Crystals that contain bismuth: longitudinal speed of sound and Young's modulus

This table collects calculated longitudinal speed of sound and Young's modulus for 7 crystals that contain bismuth, obtained with PBE+D3 in CP2K.

| crystal | structure | longitudinal speed of sound (km/s) | Young's modulus (GPa) |
|---|---|---|---|
| GaBi | zinc blende | 3.1 | 54 |
| Lu2BiAs | R-3m | 3.5 | 107 |
| LuBiO3 | P3m1 | 4.1 | 72 |
| AlInBi2 | R3m | 3.1 | 47 |
| AlInBiAs | Pmm2 | 3.7 | 59 |
| Cd3Bi2S2Cl8 | C2/m | 3.1 | 30 |
| Ca4BiAs | I4mm | 4.2 | 66 |

The 3 crystals that contain arsenic have a mean longitudinal speed of sound of 3.8 km/s, while the others have one of 3.4 km/s. The Young's modulus and the longitudinal speed of sound tend to rise together: a higher Young's modulus usually goes with a higher longitudinal speed of sound. An exception is Lu2BiAs, whose Young's modulus of 107 GPa is higher than that of Ca4BiAs (66 GPa), while its longitudinal speed of sound, 3.5 km/s, is lower than that of Ca4BiAs, 4.2 km/s.